Calculations with PBEsol in VASP 6.6.1 give the density of states near the Fermi level and maximum shift of a host atom for each of the 8 point defects in crystals that contain platinum in the table.

```
crystal    crystal structure                                                                 defect  DOS within 0.4 eV of the Fermi level (states/eV per atom)  max. shift of a host atom (Å)
CdPt3             Cu3Au type                                           Cd vacancy, cell of 31 atoms                                                      0.820                           0.07
AlInPt                 I-4m2  In vacancy, +3.6% biaxial strain in the (001) plane, cell of 23 atoms                                                      0.418                           0.16
PtGe2                   Pnnm                                           Pt vacancy, cell of 23 atoms                                                      0.390                           0.20
PtTeSe                P2_1/m                                           Se vacancy, cell of 23 atoms                                                      0.382                           0.10
PdPtSi2               P2_1/m                                      Si interstitial, cell of 33 atoms                                                      0.309                           0.47
Al3NiCuPt               P4mm                                    Ni-on-Cu antisite, cell of 24 atoms                                                      0.305                           0.06
BaPtSi3                 I4mm                                    Si-on-Pt antisite, cell of 25 atoms                                                      0.281                           0.15
Pt3Se4S2                C2/m                                     Pt-on-S antisite, cell of 27 atoms                                                      0.226                           0.26
```

With 0.47 Å, the maximum shift of a host atom of the Si interstitial in PdPtSi2 is the largest in the table. The maximum shift of a host atom of the Ni-on-Cu antisite in Al3NiCuPt, 0.06 Å, is the smallest. In this table, the density of states near the Fermi level and the maximum shift of a host atom show no clear relation to each other.